Defect formation energy, outward shift of the neighbours, maximum atomic spin moment and gap between filled and empty levels for a set of gallium vacancies in crystals that contain nitrogen

The table lists the defect formation energy, outward shift of the neighbours, maximum atomic spin moment and gap between filled and empty levels of 8 gallium vacancies in crystals that contain nitrogen, calculated with PBE in VASP.

```
crystal,crystal structure,defect,defect formation energy (eV),mean outward shift of neighbours (Å),max. spin moment of an atom (μB),gap between filled and empty levels (eV)
AlGaInN3,Pmm2,"Ga vacancy, cell of 23 atoms",7.0,0.26,0.5,0.195
Al2Ga3InN6,P3m1,"Ga vacancy (site 2 of 3), cell of 35 atoms",6.8,0.25,0.5,0.000
AlGa6InN8,P-42m,"Ga vacancy (site 1 of 3), cell of 31 atoms",6.8,0.24,0.5,0.000
Ga5InN6,Pm,"Ga vacancy (site 2 of 5), cell of 23 atoms",6.7,0.24,0.5,0.000
AlGa3InN5,Cm,"Ga vacancy (site 1 of 3), cell of 29 atoms",6.9,0.23,0.4,0.347
Ga3AlN4,Cm,"Ga vacancy (site 3 of 6), cell of 31 atoms",6.9,0.20,0.5,0.031
GaAlN2,Pmc2_1,"Ga vacancy, cell of 31 atoms",7.1,0.18,0.4,0.358
Al2GaInN4,Pm,"Ga vacancy, cell of 31 atoms",7.0,0.15,0.4,0.140
```

Of all entries, the Ga vacancy in GaAlN2 has the highest defect formation energy (7.1 eV) and the Ga vacancy in Ga5InN6 the lowest (6.7 eV). Defect formation energy and gap between filled and empty levels tend to rise together, with a higher defect formation energy mostly paired with a larger gap between filled and empty levels. Exceptions exist. For the Ga vacancy in Al2GaInN4, the defect formation energy is 7.0 eV and the gap between filled and empty levels 0.140 eV, for the Ga vacancy in AlGa3InN5 they are 6.9 eV and 0.347 eV, so the defect formation energy of the Ga vacancy in Al2GaInN4 is higher while its gap between filled and empty levels is smaller.